The gap between filled and empty levels and distance to the site's neighbours of point defects in crystals that contain carbon

The table below lists the gap between filled and empty levels and distance to the site's neighbours of 8 point defects in crystals that contain carbon, all calculated at the r2SCAN+D4 level with the unnamed plane-wave code.

```
crystal  crystal structure                      defect  gap between filled and empty levels (eV)  mean distance to neighbours (Å)
CdCN2                 R-3m                    6.25% Ga                                      0.00                            2.097
B3PC6N2                 P1   S-doped, cell of 48 atoms                                      0.00                            1.826
CuBC4N4              P-43m  Al-doped, cell of 40 atoms                                      0.00                            1.824
SiC                   C2/m  Ga-doped, cell of 72 atoms                                      0.00                            2.037
CaC2                  C2/m   B-doped, cell of 24 atoms                                      1.10                            1.361
LiC2O2                C2/m   P-doped, cell of 50 atoms                                      1.16                            1.517
Si2CO6                  C2   N-doped, cell of 54 atoms                                      1.75                            1.545
ZnCN2                I-42d  Hg-doped, cell of 48 atoms                                      3.06                            2.266
```

Within this table, the distance to the site's neighbours and the gap between filled and empty levels show no clear relation to one another.